## Formation energy, volume per atom, minimum optical phonon frequency and maximum zone-centre phonon frequency without LO shift across crystals of space group I-4m2 that contain sulfur

Here we turn to 9 crystals of space group I-4m2 that contain sulfur. Their formation energy, volume per atom, minimum optical phonon frequency and maximum zone-centre phonon frequency without LO shift, as calculated with PET-MAD-S 1.6 in UPET 0.3.1, are listed in the table that follows.

```
crystal     formation energy (eV/atom)  volume per atom (Å³)  min. optical phonon at Γ (cm⁻¹)  max. phonon at Γ, no LO shift (cm⁻¹)
W4SN                            0.4652                 13.81                          −114.20                                 429.6
W4BS                            0.4272                 14.15                           −97.11                                 624.1
SnAs2Te2S2                      0.1248                 25.34                          −239.65                                 240.4
SnSb2Te2S2                     −0.0569                 28.42                          −221.06                                 223.8
SnBi2Te2S2                     −0.1773                 29.79                          −175.30                                 227.9
GaSnSbS4                       −0.3258                 22.23                          −145.76                                 240.8
In2SnTe2S2                     −0.3614                 27.87                          −139.31                                 269.8
Zn5TeSe2S2                     −0.8491                 22.48                            52.61                                 302.1
Sc2SnTe2S2                     −1.1488                 26.38                          −190.63                                 284.0
```

The table suggests that the maximum zone-centre phonon frequency without LO shift generally runs against the volume per atom: crystals whose volume per atom is larger mostly have a maximum zone-centre phonon frequency without LO shift that is lower. In2SnTe2S2 is one case that doesn't fit. Its volume per atom of 27.87 Å³ is larger than the 25.34 Å³ of SnAs2Te2S2. Its maximum zone-centre phonon frequency without LO shift of 269.8 cm⁻¹ is higher than the 240.4 cm⁻¹ of SnAs2Te2S2. In the series SnAs2Te2S2 240.4 cm⁻¹, SnSb2Te2S2 223.8 cm⁻¹, SnBi2Te2S2 227.9 cm⁻¹, only one element changes, moving down a group of the periodic table, yet the maximum zone-centre phonon frequency without LO shift neither rises nor falls all the way. In the table of phonon frequencies, a negative entry should be read as an imaginary frequency, and an imaginary frequency tells us that the structure is not stable in this form. We should keep in mind that such calculations say nothing about whether every one of these crystals can be made. Some of them are known only on paper.